## Calculated ionisation energy, electron affinity and band gap of films that contain cadmium

The following entries cover 7 films that contain cadmium. Their ionisation energy, electron affinity and band gap are calculated values, obtained with PBE+D4 in CP2K 2026.2. The geometries were taken from an earlier relaxation with PBE.

\begin{tabular}{lrrrrr}
\hline
crystal & crystal structure & film & ionisation energy (eV) & electron affinity (eV) & band gap (eV) \\
\hline
BaCd2Sb2(11-20) & P-3m1 & 4.9 Å & 4.136 & 3.00 & 1.133 \\
CdAs(001) & Pbca & 8.2 Å & 4.453 & 3.76 & 0.697 \\
Cd5Te2S3(100) & I-4m2 & 8.8 Å & 5.277 & 4.13 & 1.149 \\
HgCdSe2(11-20) & P3m1 & 8.8 Å & 5.597 & 4.44 & 1.157 \\
ZnCdHg2S4(010) & Cm & 4.1 Å & 5.882 & 4.15 & 1.731 \\
ZnCdO2(11-20) & P3m1 & 3.4 Å & 5.903 & 4.38 & 1.524 \\
Cd3Br4F2(100) & I4/mmm & 8.1 Å & 7.330 & 4.95 & 2.383 \\
\hline
\end{tabular}

On the whole, the band gap is larger where the ionisation energy is higher. Compared with BaCd2Sb2(11-20), CdAs(001) has the higher ionisation energy (4.453 eV against 4.136 eV) and yet the smaller band gap (0.697 eV against 1.133 eV).